Here are 9 crystals that contain gallium with their formation energy and minimum direct gap. Every value was computed with PBE+D3(BJ), and the runs were done in VASP 6.6.1.

| crystal | formation energy (eV/atom) | minimum direct gap (eV) |
|---|---|---|
| LiGaCl4 (C2/m) | -1.440 | 3.2 |
| Ga2In2TeS3 (Cm) | -0.516 | 0.7 |
| GaTeCl (Pnnm) | -0.739 | 2.1 |
| GaAlSb2 (P-4m2) | -0.088 | 0.5 |
| AlGaIn2N4 (Pmm2) | -0.165 | 0.8 |
| ZnGa2S4 (spinel) | -0.741 | 1.6 |
| Ga7InTe3Se5 (P3m1) | -0.426 | 0.3 |
| Ga4In4Se7S (P3m1) | -0.510 | 0.5 |
| Ga8Se5S3 (Cm) | -0.613 | 1.0 |

On the whole, the formation energy and the minimum direct gap run against each other: where the formation energy is higher, the minimum direct gap tends to be smaller. An exception to this trend shows up with AlGaIn2N4 and Ga4In4Se7S. Although AlGaIn2N4 has the higher formation energy of the two (-0.165 eV/atom against -0.510 eV/atom), its minimum direct gap is larger, at 0.8 eV against 0.5 eV. At the top of the range, the formation energy of GaAlSb2 is highest, at -0.088 eV/atom. At the bottom sits LiGaCl4, with -1.440 eV/atom. Not every crystal here is known to be makeable. Calculations of this kind can't settle that, and some exist only on paper.